### Calculated surface energy and mean nearest-neighbour distance of films with (001) faces that contain antimony

For 18 films with (001) faces that contain antimony, the surface energy and mean nearest-neighbour distance were calculated with MACE-MPA-0, using MACE 0.3.16, and are collected in the following table.

```
crystal         crystal structure    film  surface energy (J/m²)  mean nearest-neighbour distance (Å)
ZnSb(001)                    Pbca  12.3 Å                   0.31                                 2.65
NaSbO2(001)                  C2/c   4.4 Å                   0.31                                 2.04
Ga2Ni3Sb2(001)               C2/m   5.1 Å                   0.35                                 2.46
Cu2Sb(001)                 P4/nmm  18.4 Å                   0.35                                 2.62
AuSb2(001)                   Pa-3   6.7 Å                   0.36                                 2.75
Mg4Sb2O(001)               I4/mmm  14.4 Å                   0.39                                 2.40
NiSbSe(001)                 P2_13   6.0 Å                   0.47                                 2.45
LaSb(001)               rock salt   9.7 Å                   0.48                                 3.23
NiSbS(001)                  P2_13   6.0 Å                   0.49                                 2.37
PdSb2(001)                   C2/c  12.0 Å                   0.56                                 2.66
Ni3Sn2Sb2(001)               C2/m  10.4 Å                   0.61                                 2.58
PtSb2(001)                   Pa-3   9.8 Å                   0.62                                 2.68
CoSb2(001)                 P2_1/c   5.8 Å                   0.77                                 2.49
RhSbS(001)                  P2_13   6.0 Å                   0.83                                 2.43
FeSb2(001)                   Pnnm   7.8 Å                   0.94                                 2.50
RuSbS(001)                 P2_1/c   8.6 Å                   0.96                                 2.39
LaSbO4(001)                  Pbcn   7.7 Å                   1.13                                 2.03
Nb5Sb4(001)                  I4/m   3.6 Å                   1.40                                 2.75
```

No clear relation between the mean nearest-neighbour distance and the surface energy can be seen in this table. Similar values of mean nearest-neighbour distance, 2.46 Å for Ga2Ni3Sb2(001) and 2.43 Å for RhSbS(001), go here with clearly different surface energies: 0.35 J/m² and 0.83 J/m².